# A table of computed maximum atomic spin moments for crystals that contain vanadium

Using PBE in CP2K, we computed the maximum atomic spin moments of 19 crystals that contain vanadium. The table summarizes these results. The geometries come from an earlier relaxation with PBE+D3(BJ). The mean atomic mass follows from the composition. It is not an output of the calculations.

```
crystal     structure  max. spin moment of an atom (μB)  mean atomic mass (u)
Hf2VTe3Se3       P3m1                              1.79                114.18
VW3Se8           P3m1                              1.04                102.85
HfTaVSe6           R3                              1.92                 98.25
V2Te3Se         P-3m1                              1.18                 93.94
HfVSe4          P-3m1                              1.56                 90.89
VWMo2Se8        P-6m2                              1.12                 88.20
V2W2Se7S         P3m1                              1.07                 87.87
VBiAs2Cl2          Pm                              2.18                 80.11
V2Sn3Se8S2       P3m1                              1.70                 76.93
NbVAs2Br2          Cm                              1.12                 75.58
VW3SeS7          P3m1                              0.97                 75.49
Ti2VSnSe8       P-3m1                              1.63                 74.76
VW3S8           P-6m2                              0.90                 71.58
V3WSe4S4        P-6m2                              1.02                 65.07
HfVS4           P-3m1                              1.37                 59.61
VWMo2S8         P-6m2                              0.00                 56.93
ZrHfV2S8         C2/m                              1.28                 52.34
Ti3VSe3S5        P3m1                              1.07                 49.31
VS2              Pa-3                              2.97                 38.35
```

Knowing the mean atomic mass of a crystal here does not indicate its maximum atomic spin moment in any clear way. VS2 has the largest maximum atomic spin moment in the table, at 2.97 μB. VWMo2S8 has the smallest, at 0.00 μB.